Listed below are 17 crystals of space group P2_1/c with their Young's modulus and volume per atom, calculated in SevenNet at the SevenNet-0 level.

| crystal | Young's modulus (GPa) | volume per atom (Å³) |
|---|---|---|
| HfZn2SiO6 | 251.4 | 10.001 |
| HfO2 | 230.5 | 11.631 |
| TiNbO4 | 218.3 | 10.511 |
| Na2TaSbO6 | 217.8 | 11.937 |
| TiTaO4 | 197.5 | 11.543 |
| TaNbO4 | 181.1 | 12.153 |
| Y2TiNiO6 | 176.7 | 11.485 |
| La2ScInO6 | 156.3 | 14.012 |
| Sr2HfNbO6 | 152.7 | 13.724 |
| LuTaO4 | 129.3 | 12.515 |
| Rh2SiGe | 90.4 | 14.770 |
| HfS2 | 87.0 | 19.978 |
| HfSe2 | 68.5 | 23.348 |
| NiPdGe2 | 57.3 | 15.134 |
| Na2CuGe2O6 | 44.9 | 14.855 |
| Ag2Te | 31.0 | 23.540 |
| CaMgTe4 | 17.1 | 32.842 |

CaMgTe4 shows the largest volume per atom in the table, 32.842 Å³. The smallest volume per atom, 10.001 Å³, belongs to HfZn2SiO6. As a tendency, the crystals with the higher Young's moduli have the smaller volumes per atom. Compared with Y2TiNiO6, Na2TaSbO6 has a higher Young's modulus (217.8 GPa against 176.7 GPa) but a volume per atom that is larger (11.937 Å³ against 11.485 Å³). This pair runs against the tendency. For the 11 crystals that contain oxygen, the mean volume per atom is 12.215 Å³. The remaining entries average 21.602 Å³. Replacing one element by the next one down its group gives the series HfO2 11.631 Å³, HfS2 19.978 Å³, HfSe2 23.348 Å³. The volume per atom increases at each step.